Table 1 gives calculated values of distance to the site's neighbours and density of states near the Fermi level for 7 point defects in crystals that contain cadmium. The calculations used PBEsol and were run in Quantum ESPRESSO 7.5.

```
crystal      crystal structure                                           defect  mean distance to neighbours (Å)  DOS within 0.4 eV of the Fermi level (states/eV per atom)
Cd2Rh                   P4/mmm  25% Pd, −0.8% biaxial strain in the (001) plane                           2.7736                                                       0.31
CdO                  rock salt                                         12.5% In                           2.2516                                                       0.06
Cd3Au               Cu3Au type                       Ga-doped, cell of 32 atoms                           3.0263                                                       0.28
Cd                         hcp                       Ga-doped, cell of 36 atoms                           3.1049                                                       0.25
CdGeN2                    P3m1                                            25% C                           1.8774                                                       0.22
Mg3Zr2Ti2Cd               I4mm                                           25% Ta                           3.0302                                                       0.72
Zn2CdCuO4                 P3m1                                            25% F                           2.2931                                                       0.24
```

In most cases, a higher density of states near the Fermi level goes with a larger distance to the site's neighbours. The trend does not hold for Cd2Rh with 25% Pd relative to Ga-doped Cd. The density of states near the Fermi level is higher for Cd2Rh with 25% Pd (0.31 states/eV per atom) than for Ga-doped Cd (0.25 states/eV per atom). The distance to the site's neighbours of Cd2Rh with 25% Pd (2.7736 Å) is nonetheless smaller than that of Ga-doped Cd (3.1049 Å). The distance to the site's neighbours ranges from 1.8774 Å for CdGeN2 with 25% C to 3.1049 Å for Ga-doped Cd.